In the table that follows, 13 point defects in crystals that contain gold are listed together with their change in volume per atom and substitution energy, as calculated with PBEsol in VASP.

```
crystal     crystal structure                                                               defect  change in volume (%)  substitution energy (eV)
Al2CuAu                P2_1/m                                           Cd-doped, cell of 32 atoms                   0.6                     1.162
MgTiAu2Ge2                R3m                                            P-doped, cell of 24 atoms                   0.0                     0.665
AgAuTe4                  P2/c                                           Br-doped, cell of 24 atoms                   0.0                    -0.184
TiAu4                    I4/m                                           Ag-doped, cell of 30 atoms                  -0.1                     0.234
Zn2AuPtGe2                R3m                                           Ga-doped, cell of 24 atoms                  -0.1                    -0.236
LaAl3Au                  I4mm                                           Zn-doped, cell of 25 atoms                  -0.2                     0.495
AlGaAu                  I-4m2  Li-doped, +4.5% biaxial strain in the (001) plane, cell of 24 atoms                  -0.2                    -0.155
Ti6AuIr                  Pm-3                                           Pd-doped, cell of 32 atoms                  -0.3                     0.135
Ta6AgAu                  Pm-3                                           Pd-doped, cell of 32 atoms                  -0.3                    -1.561
AgAu3              Cu3Au type                                           Pd-doped, cell of 32 atoms                  -0.4                    -0.121
CaAl9CoAu               P-6m2                                           Si-doped, cell of 24 atoms                  -0.7                     0.537
HfAu2                  I4/mmm                                            V-doped, cell of 27 atoms                  -1.2                     2.047
Au5Sb                     R32                                           Cd-doped, cell of 24 atoms                  -1.4                    -0.816
```

When the entries are compared, no systematic connection is found between the change in volume per atom and the substitution energy. A mean substitution energy of -0.622 eV is obtained for the 3 crystals that contain silver, as compared with 0.407 eV for the others. The defect energies refer to neutral defects, with atoms exchanged with the pure elements.